For 8 crystals that contain indium I ran PBE+D3(BJ) calculations in CP2K 2026.2. The table shows the resulting minimum direct gaps. I took the crystal structures from an earlier relaxation with PBEsol and did not relax them again. The mean atomic mass column comes straight from the chemical formula, not from the calculations.

| crystal | structure | mean atomic mass (u) | minimum direct gap (eV) |
|---|---|---|---|
| Al2GaIn2Sb5 | Cm | 96.21 | 0.406 |
| Al2GaIn2As5 | Cm | 72.79 | 0.594 |
| Ga2InAsP2 | Imm2 | 65.19 | 0.704 |
| GaInP2 | Pmn2_1 | 61.62 | 1.022 |
| Al2GaIn2P5 | Cm | 50.82 | 1.669 |
| Al2InP3 | Imm2 | 43.62 | 1.693 |
| Al2GaInN4 | Cm | 36.82 | 1.786 |
| InAsO4 | P3_121 | 42.29 | 2.505 |

Of all the entries, InAsO4 comes out with the largest minimum direct gap (2.505 eV), while the smallest minimum direct gap belongs to Al2GaIn2Sb5 (0.406 eV). I see a tendency for a larger minimum direct gap to come with a lower mean atomic mass, with a few entries that don't follow it. It doesn't hold for every pair. For InAsO4 I get a minimum direct gap of 2.505 eV and a mean atomic mass of 42.29 u, for Al2GaInN4 a minimum direct gap of 1.786 eV and a mean atomic mass of 36.82 u, so InAsO4 has the larger minimum direct gap but its mean atomic mass is higher. In the series Al2GaIn2P5 1.669 eV, Al2GaIn2As5 0.594 eV, Al2GaIn2Sb5 0.406 eV, where only one element changes down a group, the minimum direct gap decreases each time.